For 10 crystals of space group P-3m1 that contain niobium, the table gives band gaps as calculated with PBE in CP2K. The mean atomic mass follows directly from each formula.

| crystal | band gap (eV) | mean atomic mass (u) |
|---|---|---|
| Na3Ta2NbO9 | 2.0 | 44.52 |
| ScNb | 0.0 | 68.93 |
| Li3Ta2NbO9 | 1.9 | 41.31 |
| Sr3ZrNb2O9 | 0.0 | 45.59 |
| K3Ta2NbO9 | 1.8 | 47.74 |
| Ta5NbC6 | 0.0 | 89.14 |
| HfNb2N3 | 0.0 | 67.72 |
| Rb3Ta2NbO9 | 1.7 | 57.01 |
| TaNb2N3 | 0.0 | 68.13 |
| Cs3Ta2NbO9 | 1.6 | 66.50 |

The series Li3Ta2NbO9 1.9 eV, Na3Ta2NbO9 2.0 eV, K3Ta2NbO9 1.8 eV, Rb3Ta2NbO9 1.7 eV, Cs3Ta2NbO9 1.6 eV replaces one element by the next in its group, yet the band gap follows no single direction. Crystals with a higher mean atomic mass mostly have a smaller band gap. One exception is Cs3Ta2NbO9. Its mean atomic mass is higher than that of Sr3ZrNb2O9, 66.50 u against 45.59 u, but its band gap is larger, 1.6 eV against 0.0 eV. The mean atomic mass hardly differs between HfNb2N3 (67.72 u) and Cs3Ta2NbO9 (66.50 u), while the band gap does (0.0 eV against 1.6 eV).